## Estimated Vickers hardness and formation energy of crystals of 5 elements

Here are 7 crystals of 5 elements with their estimated Vickers hardness and formation energy. Every value comes from a PET-MAD-S 1.6+D3(BJ) calculation in UPET.

| crystal | structure | estimated Vickers hardness (GPa) | formation energy (eV/atom) |
|---|---|---|---|
| Ga2In2SbAsP2 | Pm | 5 | -0.3308 |
| Ga2In2SbAs2P | C2 | 5 | -0.3375 |
| Ga3In3Sb2As2P2 | Pmm2 | 5 | -0.2918 |
| AlGa3In2AsP5 | P1 | 6 | -0.4719 |
| AlGa3In2As3P3 | P1 | 6 | -0.4536 |
| Ga2In2Sb2AsP | P1 | 5 | -0.2826 |
| Al3Ga3Sb3As2P | P31m | 5 | -0.3499 |

The highest formation energy belongs to Ga2In2Sb2AsP, at -0.2826 eV/atom, and the lowest formation energy to AlGa3In2AsP5, at -0.4719 eV/atom. On the whole, the crystals with a higher formation energy are the ones with a lower estimated Vickers hardness. The mean formation energy is -0.4251 eV/atom for the 3 crystals that contain aluminium and -0.3107 eV/atom for all the others.